# Calculated lattice parameter a, elastic constant C44, formation energy and elastic constant C12 of crystals of space group P6_3mc

Calculations with r2SCAN+D3(BJ) in VASP gave the lattice parameter a, elastic constant C44, formation energy and elastic constant C12 shown here for 6 crystals of space group P6_3mc.

```
crystal	a (Å)	C44 (GPa)	formation energy (eV/atom)	C12 (GPa)
WTeS	3.34	21.2	-0.47	36.64
MoTeS	3.35	20.9	-0.63	41.83
ReTeS	3.28	16.7	-0.08	25.95
In2TeSe	4.17	7.9	-0.54	18.90
Ga2TeSe	3.92	9.8	-0.52	22.38
Al2TeSe	3.91	7.4	-0.59	22.61
```

The elastic constant C44 is highest for WTeS (21.2 GPa) and lowest for Al2TeSe (7.4 GPa). A higher elastic constant C12 mostly goes with a higher elastic constant C44 in this set. An exception is MoTeS: its elastic constant C12 is higher than that of WTeS (41.83 GPa against 36.64 GPa), but its elastic constant C44 is lower (20.9 GPa against 21.2 GPa).